# Mean nearest-neighbour distance and surface energy across films that contain zirconium

Each row is one of 6 films that contain zirconium, with its calculated mean nearest-neighbour distance and surface energy. The method was SevenNet-l3i5+D3(BJ), and the program was SevenNet.

```
crystal        crystal structure    film  mean nearest-neighbour distance (Å)  surface energy (J/m²)
ZrPtSn(110)         half-Heusler  13.6 Å                                 2.72                   1.71
ZrO2(010)                 Pca2_1  10.1 Å                                 2.08                   1.95
ZrHfO4(110)               I4_1/a   5.4 Å                                 2.07                   1.88
ZrZnO3(11-20)                R3c  10.6 Å                                 1.99                   1.47
ZrTiO4(100)                 Pmma   3.9 Å                                 1.91                   0.84
ZrSi3O8(010)                Cmmm   9.5 Å                                 1.78                   1.30
```

Sort the rows by surface energy, and the mean nearest-neighbour distance mostly rises along with it. One exception is ZrO2(010). Its surface energy is higher than that of ZrPtSn(110), 1.95 J/m² against 1.71 J/m². Yet its mean nearest-neighbour distance is smaller, 2.08 Å against 2.72 Å. No crystal in the table exceeds ZrPtSn(110) in mean nearest-neighbour distance, at 2.72 Å. None falls below ZrSi3O8(010), at 1.78 Å.